### Data set: bulk modulus and effective electron mass of crystals that contain bromine

For each of 11 crystals that contain bromine, the file records the bulk modulus and effective electron mass as calculated with PBE+D3(BJ) using the unnamed plane-wave code.

```json
[
  {"crystal": "Sc2Br3F3", "structure": "R3", "bulk modulus (GPa)": 21.6, "electron mass (mₑ)": 2.9},
  {"crystal": "TaNbBr5Cl3", "structure": "P1", "bulk modulus (GPa)": 16.0, "electron mass (mₑ)": 1.9},
  {"crystal": "Ta2Br5Cl3", "structure": "Cm", "bulk modulus (GPa)": 16.4, "electron mass (mₑ)": 1.8},
  {"crystal": "Nb2SeS3Br4", "structure": "Cm", "bulk modulus (GPa)": 26.3, "electron mass (mₑ)": 1.3},
  {"crystal": "Au2BrF", "structure": "I4_1md", "bulk modulus (GPa)": 24.1, "electron mass (mₑ)": 0.9},
  {"crystal": "Sc2H3Br3", "structure": "R32", "bulk modulus (GPa)": 52.0, "electron mass (mₑ)": 0.9},
  {"crystal": "Cd2Bi2BrClO4", "structure": "Pm", "bulk modulus (GPa)": 44.6, "electron mass (mₑ)": 0.6},
  {"crystal": "Be2IBr3", "structure": "Cm", "bulk modulus (GPa)": 9.5, "electron mass (mₑ)": 0.6},
  {"crystal": "TaAsBr8", "structure": "P2/m", "bulk modulus (GPa)": 15.8, "electron mass (mₑ)": 0.5},
  {"crystal": "Cd3Br2Cl4", "structure": "P-1", "bulk modulus (GPa)": 19.1, "electron mass (mₑ)": 0.3},
  {"crystal": "SrHgPBr", "structure": "Pmm2", "bulk modulus (GPa)": 24.4, "electron mass (mₑ)": 0.3}
]
```

Across the set, bulk modulus ranges from 9.5 GPa for Be2IBr3 to 52.0 GPa for Sc2H3Br3. No consistent link between bulk modulus and effective electron mass is apparent in these data. TaNbBr5Cl3 and TaAsBr8 have nearly the same bulk modulus (16.0 GPa and 15.8 GPa) but clearly different values of effective electron mass (1.9 mₑ and 0.5 mₑ).